Table of ionisation energy, electron affinity and minimum direct gap for sheets that contain bismuth

The table below lists the ionisation energy, electron affinity and minimum direct gap of 14 sheets that contain bismuth, all calculated with r2SCAN+D3(BJ) in VASP 6.6.1. For the crystal structures, a relaxation with another method, PBE+D3(BJ), was done first.

```
crystal                          form  ionisation energy (eV)  electron affinity (eV)  minimum direct gap (eV)
LiBiCl4                  single layer                     7.8                    4.45                    3.590
BiSbBr6                      2 layers                     6.9                    4.18                    2.755
Bi2S3              parallel, S over S                     6.5                    5.20                    1.378
BiSbI6                   single layer                     6.4                    3.83                    2.697
Bi4Se3S3                 single layer                     6.4                    5.07                    1.619
Bi2Se3                   single layer                     6.2                    4.95                    1.570
InBiSe3                      2 layers                     5.9                    5.17                    0.738
BiSbTeSe2                single layer                     5.8                    4.62                    1.389
Bi2TeSe2                     2 layers                     5.7                    4.71                    0.994
Bi2Sb4Te3Se6                 2 layers                     5.4                    4.63                    0.747
Bi2Te3        turned 180°, Te over Te                     5.3                    4.22                    1.224
LaBiS2O                  single layer                     5.3                    4.15                    1.131
Bi2S2O                       2 layers                     5.1                    4.32                    0.846
Bi2Te2Se                     3 layers                     5.1                    4.56                    0.542
```

I could not find any clear connection between the minimum direct gap and the electron affinity in these crystals. Averaged over the 7 crystals that contain selenium, the electron affinity is 4.82 eV. For the remaining crystals the mean is 4.34 eV.